The data set contains 7 crystals of four elements. For each, the mean nearest-neighbour distance, Young's modulus, Poisson's ratio and transverse speed of sound were calculated with GFN1-xTB, using tblite 0.8.0.

```
crystal           mean nearest-neighbour distance (Å)  Young's modulus (GPa)  Poisson's ratio  transverse speed of sound (km/s)
Ti2VCN2 (C2)                                     1.99                  311.1           0.2860                             4.515
HfTi3CN3 (P4mm)                                  2.06                  307.2           0.2730                             3.873
Al4GaInP6 (C222)                                 2.42                   89.2           0.2895                             3.418
AlGaInP3 (Cm)                                    2.41                   88.1           0.2952                             3.051
Ga5InAs3P3 (Cm)                                  2.45                   84.9           0.2838                             2.677
AlGa3SbAs3 (Cm)                                  2.48                   68.7           0.3023                             2.314
Al3GaSbAs3 (R3m)                                 2.44                   63.8           0.2890                             2.354
```

Crystals with a higher transverse speed of sound tend to have a smaller mean nearest-neighbour distance, although the relation is not strict. One case that departs from this is Al4GaInP6, whose transverse speed of sound of 3.418 km/s exceeds the 3.051 km/s of AlGaInP3, while its mean nearest-neighbour distance of 2.42 Å is larger than the 2.41 Å of AlGaInP3.